### Calculated work function, density of states near the Fermi level and mean nearest-neighbour distance for films with (110) faces that contain copper

This memo covers 10 films with (110) faces that contain copper. For each one the table gives the work function, density of states near the Fermi level and mean nearest-neighbour distance, calculated with PBEsol in SIESTA.

```
crystal            crystal structure                     film  work function (eV)  DOS within 0.2 eV of the Fermi level (states/eV per atom)  mean nearest-neighbour distance (Å)
AlNiCu(110)                        –  12 Å, Al at the surface                4.70                                                      0.453                                 2.43
In2Cu3Au9Sn4(110)                  –   8 Å, Sn at the surface                4.47                                                      0.429                                 2.78
Ni2Cu(110)                         –   7 Å, Cu at the surface                4.46                                                      1.225                                 2.44
ZnCu(110)                  CsCl type                    8.2 Å                4.44                                                      0.302                                 2.50
AlCu(110)                          –  10 Å, Al at the surface                4.39                                                      0.328                                 2.57
Li2Zn3CuN3(110)                    –  10 Å, Cu at the surface                4.38                                                      0.048                                 1.98
Al2InNi3Cu3(110)                   –  12 Å, In at the surface                4.22                                                      0.475                                 2.43
Al2Ni3Cu3Sn(110)                   –  12 Å, Sn at the surface                4.20                                                      0.501                                 2.43
Cu(110)                          fcc                    8.9 Å                4.20                                                      0.271                                 2.47
TiCu(110)                     P4/nmm                    8.8 Å                3.99                                                      0.798                                 2.51
```

Of all entries, Ni2Cu(110) shows the highest density of states near the Fermi level (1.225 states/eV per atom), while Li2Zn3CuN3(110) shows the lowest density of states near the Fermi level (0.048 states/eV per atom). Comparing work function with density of states near the Fermi level across these crystals gives no recognisable trend.